## Surface energy and mean nearest-neighbour distance across films with (11-20) faces

We ran MACE-MPA-0 calculations in MACE on 11 films with (11-20) faces, and the table shows the resulting surface energy and mean nearest-neighbour distance.

```
crystal            crystal structure   film  surface energy (J/m²)  mean nearest-neighbour distance (Å)
CoCuSn2(11-20)                 P-3m1  4.0 Å                  0.922                                 2.49
Al2Ga2PN3(11-20)                P3m1  8.3 Å                  0.979                                 1.94
SnPbTeS(11-20)                   R3m  8.8 Å                  0.155                                 2.78
ZnBeO2(11-20)                   P3m1  8.9 Å                  0.534                                 1.69
WN(11-20)                    WC type  7.1 Å                  2.187                                 2.09
GaIn4Sb5(11-20)                  R3m  4.6 Å                  0.329                                 2.77
Pb3Se2S(11-20)                 P-3m1  4.3 Å                  0.165                                 2.79
Ti2NiPtGe2(11-20)                R3m  4.1 Å                  1.589                                 2.36
Nb3CN2(11-20)                  P-6m2  6.0 Å                  2.158                                 2.12
AlCuTe2(11-20)                  P3m1  4.2 Å                  0.216                                 2.56
AlGa2In2P5(11-20)                R3m  6.0 Å                  0.628                                 2.40
```

Crystals with a larger mean nearest-neighbour distance mostly have a lower surface energy, although the trend is not strict. Ti2NiPtGe2(11-20) and ZnBeO2(11-20) break the pattern: Ti2NiPtGe2(11-20) has the larger mean nearest-neighbour distance of the two (2.36 Å versus 1.69 Å), and still its surface energy (1.589 J/m²) is higher than that of ZnBeO2(11-20) (0.534 J/m²).